# Data set: crystals of space group P2/m that contain tellurium and their lattice parameter b and lattice parameter a

This exercise uses calculated data for 9 crystals of space group P2/m that contain tellurium. The table gives lattice parameter b and lattice parameter a, obtained with r2SCAN+rVV10 in VASP 6.6.1.

```
crystal      b (Å)   a (Å)
PdMoTe4     3.7151  5.8818
TaPtTe4     3.8857  6.2099
MoSnTe4     3.7252  6.2461
ZrWTe4      3.7502  6.4796
ZrHfTe2S2   3.7971  6.5476
TaSnTe4     3.8243  6.5742
HfTaTe4     3.8257  6.6380
ZrTaTe4     3.8312  6.6473
HfPt2SnTe8  4.0501  6.9612
```

Of all the crystals, HfPt2SnTe8 has the largest lattice parameter a, with 6.9612 Å. At the other end stands PdMoTe4, with 5.8818 Å. Next we compare the lattice parameter a with the lattice parameter b. Crystals with a larger lattice parameter a mostly have a larger lattice parameter b as well. An example against the trend is ZrHfTe2S2 compared with TaPtTe4. With 6.5476 Å against 6.2099 Å, ZrHfTe2S2 has the larger lattice parameter a. Its lattice parameter b, however, is smaller: 3.7971 Å against 3.8857 Å. Split the table into two groups. The 3 crystals that contain hafnium have a mean lattice parameter a of 6.7156 Å. The others have a mean of 6.3398 Å.